## Computed work function, mean nearest-neighbour distance, density of states near the Fermi level and surface energy for films that contain cobalt

The table lists the work function, mean nearest-neighbour distance, density of states near the Fermi level and surface energy of 8 films that contain cobalt, calculated with PBE in Quantum ESPRESSO 7.5.

| crystal | crystal structure | film | work function (eV) | mean nearest-neighbour distance (Å) | DOS within 0.2 eV of the Fermi level (states/eV per atom) | surface energy (J/m²) |
|---|---|---|---|---|---|---|
| FeCo2(0001) | P-3m1 | 12.3 Å | 4.994 | 2.49 | 1.2 | 2.226 |
| VCoP2(11-20) | P6_3/mmc | 4.9 Å | 4.898 | 2.23 | 0.5 | 1.815 |
| Al3CoCuRu(010) | Amm2 | 6.2 Å | 4.777 | 2.51 | 0.6 | 1.742 |
| CoTe2(010) | Pnnm | 9.4 Å | 4.760 | 2.52 | 0.7 | 0.386 |
| TiAl2CoNi2(11-20) | P3m1 | 4.1 Å | 4.622 | 2.40 | 0.9 | 1.782 |
| CdCo2Si(110) | P4/mmm | 3.9 Å | 4.529 | 2.46 | 2.0 | 1.654 |
| CoRuSi2(100) | P2_1 | 13.8 Å | 4.438 | 2.32 | 0.5 | 2.354 |
| CoNiRu(11-20) | P3m1 | 3.9 Å | 4.383 | 2.38 | 1.6 | 2.416 |

Where the mean nearest-neighbour distance is larger, the surface energy is mostly lower. The tendency does not hold for FeCo2(0001) and TiAl2CoNi2(11-20): the mean nearest-neighbour distance of FeCo2(0001) is larger (2.49 Å against 2.40 Å), but its surface energy, 2.226 J/m², is higher than that of TiAl2CoNi2(11-20), 1.782 J/m². Of the crystals listed, CoTe2(010) has the largest mean nearest-neighbour distance, at 2.52 Å, and VCoP2(11-20) the smallest mean nearest-neighbour distance, at 2.23 Å. The mean nearest-neighbour distance hardly separates Al3CoCuRu(010) from CoTe2(010), at 2.51 Å and 2.52 Å, while the surface energy does, at 1.742 J/m² and 0.386 J/m².